### Densities of crystals that contain copper

Calculated densities are tabulated for 17 crystals that contain copper. Calculations were done with r2SCAN+D3(BJ)-ATM in the unnamed plane-wave code. Mean atomic masses are taken from the formulas, not from the calculations. Calculations like these leave open whether all of the crystals can be made. Some of them are only known on paper.

| crystal | structure | density (g/cm³) | mean atomic mass (u) |
|---|---|---|---|
| Cu3Ag | Cu3Au type | 9.7 | 74.6 |
| CuPd3Sn4 | P-3m1 | 9.1 | 107.2 |
| InCu2Ag | P-6m2 | 8.3 | 87.4 |
| Cu2O | Pn-3m | 6.3 | 47.7 |
| InCuSe2 | I-42d | 5.8 | 84.1 |
| Cu2ZnSnSe4 | I-4 | 5.7 | 78.4 |
| NbCu3Se4 | P-43m | 5.6 | 74.9 |
| In2CuAsS2 | I-4m2 | 5.1 | 72.0 |
| CaCu2O3 | Pmmn | 5.0 | 35.9 |
| CuInS2 | P-4m2 | 4.8 | 60.6 |
| Ga2CuPSeS | C222_1 | 4.8 | 57.5 |
| ZnCuAgSnS4 | I-4 | 4.8 | 60.5 |
| AlCuSe2 | P6_3/mmc | 4.8 | 62.1 |
| CuScO2 | R-3m | 4.6 | 35.1 |
| CuSbCl4 | C2/m | 3.6 | 54.5 |
| CuH12C4N20F2 | P4nc | 2.1 | 11.3 |
| CuH12C4N20Cl2 | P4nc | 2.0 | 12.2 |

Where the mean atomic mass is higher, the density is usually higher as well. Compare AlCuSe2 (mean atomic mass 62.1 u, density 4.8 g/cm³) with Cu2O (mean atomic mass 47.7 u, density 6.3 g/cm³). AlCuSe2 has the higher mean atomic mass, yet the lower density. The density of AlCuSe2 is below that of Cu2O in spite of heavier atoms. This follows from the larger volume per atom of AlCuSe2, 21.65 Å³ against 12.63 Å³, since density equals mean atomic mass divided by volume per atom. One more exception concerns InCuSe2 and Cu3Ag. The mean atomic mass is higher for InCuSe2 (84.1 u) than for Cu3Ag (74.6 u), while the density of InCuSe2 (5.8 g/cm³) is lower than that of Cu3Ag (9.7 g/cm³). The lower density of InCuSe2 despite its heavier atoms is due to the volume per atom, 24.26 Å³ against 12.82 Å³ for Cu3Ag. Since density is mean atomic mass over volume per atom, the extra volume accounts for the difference. A mean density of 7.6 g/cm³ is found for the 3 crystals that contain silver, against 5.0 g/cm³ for the rest.